Results for crystals of space group Ima2 that contain sulfur: lattice parameter b, formation energy and volume per atom

The calculations used MACE-MPA-0 as implemented in MACE. They were carried out for 8 crystals of space group Ima2 that contain sulfur. The table gives the resulting lattice parameter b, formation energy and volume per atom. The mean atomic mass is not a result of the calculations. It follows from the formula.

```
crystal,mean atomic mass (u),b (Å),formation energy (eV/atom),volume per atom (Å³)
Ge2TeS3,62,10.3925,-0.09,21.898
Sn2TeS3,77,10.8907,-0.29,26.598
Mo2TeS3,69,10.1493,-0.48,20.311
CdZnS2,60,8.0837,-0.71,23.095
MgZn2HgSe2S2,72,8.1957,-0.72,24.422
Zn2SeS,60,7.9262,-0.76,21.947
TiCrCuS4,42,9.9329,-0.91,17.783
Hf2TeS3,97,10.6758,-1.38,25.375
```

No crystal in the table exceeds the lattice parameter b of Sn2TeS3, which is 10.8907 Å. None falls below that of Zn2SeS, which is 7.9262 Å. Crystals with a larger lattice parameter b mostly have a higher mean atomic mass as well. An exception appears with Ge2TeS3 and MgZn2HgSe2S2. With 10.3925 Å, Ge2TeS3 has the larger lattice parameter b, while MgZn2HgSe2S2 has 8.1957 Å. The mean atomic mass of Ge2TeS3, 62 u, is lower than the 72 u of MgZn2HgSe2S2. Taken together, the 3 crystals that contain zinc average 8.0685 Å in lattice parameter b. The remaining crystals average 10.4082 Å.